A table of shear modulus and volume per atom for crystals that contain copper

What this table holds is the shear modulus and volume per atom of 17 crystals that contain copper. None of it is measured: every value comes from PET-OMat-S calculations run in UPET.

```json
[
  {"crystal": "In2FeCu4Mo (R-3m)", "shear modulus (GPa)": 28.3, "volume per atom (Å³)": 14.793},
  {"crystal": "Al3CuAg (P2/m)", "shear modulus (GPa)": 30.4, "volume per atom (Å³)": 16.515},
  {"crystal": "CoCuRu2 (P-6m2)", "shear modulus (GPa)": 110.8, "volume per atom (Å³)": 12.709},
  {"crystal": "Ba3Cu2As4 (C2/m)", "shear modulus (GPa)": 23.8, "volume per atom (Å³)": 27.975},
  {"crystal": "Co6Cu5Ru3 (P3m1)", "shear modulus (GPa)": 81.8, "volume per atom (Å³)": 11.978},
  {"crystal": "CuPdSn2 (P-3m1)", "shear modulus (GPa)": 21.2, "volume per atom (Å³)": 20.039},
  {"crystal": "Cd2Cu3AgI8 (C2)", "shear modulus (GPa)": 7.5, "volume per atom (Å³)": 35.618},
  {"crystal": "CoCuGe2 (Pnnm)", "shear modulus (GPa)": 39.6, "volume per atom (Å³)": 14.638},
  {"crystal": "In3Cu4Sn (Pmm2)", "shear modulus (GPa)": 27.0, "volume per atom (Å³)": 18.250},
  {"crystal": "Y4Ti2MnCuO12 (P-1)", "shear modulus (GPa)": 64.6, "volume per atom (Å³)": 11.804},
  {"crystal": "CuSn2 (fluorite)", "shear modulus (GPa)": 16.3, "volume per atom (Å³)": 22.865},
  {"crystal": "Mn4AlCuSe8 (F-43m)", "shear modulus (GPa)": 21.2, "volume per atom (Å³)": 21.370},
  {"crystal": "Mg6CuAu (P4/mmm)", "shear modulus (GPa)": 13.8, "volume per atom (Å³)": 19.059},
  {"crystal": "Al5Cu4Ag (Cm)", "shear modulus (GPa)": 49.4, "volume per atom (Å³)": 14.763},
  {"crystal": "MnCuSe2 (P3m1)", "shear modulus (GPa)": 7.1, "volume per atom (Å³)": 22.429},
  {"crystal": "CeYZn2Cu2P4 (Pc)", "shear modulus (GPa)": 39.1, "volume per atom (Å³)": 18.221},
  {"crystal": "Al3FeNi3Cu (P4mm)", "shear modulus (GPa)": 68.6, "volume per atom (Å³)": 11.715}
]
```

Looking across the table, a larger volume per atom tends to come with a lower shear modulus. Compare Ba3Cu2As4 with Mg6CuAu. The volume per atom is larger for Ba3Cu2As4 (27.975 Å³ against 19.059 Å³), but the shear modulus of Ba3Cu2As4 is higher (23.8 GPa against 13.8 GPa). Likewise, if you compare CoCuRu2 with Y4Ti2MnCuO12, you find that the volume per atom of CoCuRu2 is larger, at 12.709 Å³ versus 11.804 Å³, but the shear modulus of CoCuRu2 (110.8 GPa) is higher than that of Y4Ti2MnCuO12 (64.6 GPa). The 3 crystals that contain cobalt have a mean shear modulus of 77.4 GPa, while the others average 29.9 GPa. If you run down the column, CoCuRu2 has the highest shear modulus at 110.8 GPa, and MnCuSe2 has the lowest at 7.1 GPa.